The table below contains 10 crystals that contain silicon, together with their band gaps as calculated in GPAW 26.7.0 with revPBE. The structures entering these calculations were taken from an earlier relaxation with PBE. The mean atomic masses are obtained from the formulas, not from the calculations.

| crystal | band gap (eV) | mean atomic mass (u) |
|---|---|---|
| SiO2 (rutile) | 4.840 | 20 |
| MgSiSb2 (Pna2_1) | 0.791 | 74 |
| SiSn (zinc blende) | 0.461 | 73 |
| GeSiC2 (R3m) | 0.375 | 31 |
| SiSn (C2/c) | 0.248 | 73 |
| Ti2IrMoSi4 (Pm) | 0.000 | 62 |
| Zr3Ti4NbSi8 (Pmm2) | 0.000 | 49 |
| TiVSi4 (F222) | 0.000 | 35 |
| Co3Ni2Si10 (Immm) | 0.000 | 38 |
| CoPt3Si3Ge (Pm) | 0.000 | 100 |

Within this table, the band gap and the mean atomic mass appear to be unrelated. It should be borne in mind that such calculations do not establish whether every one of these crystals can be made. Some are known only on paper.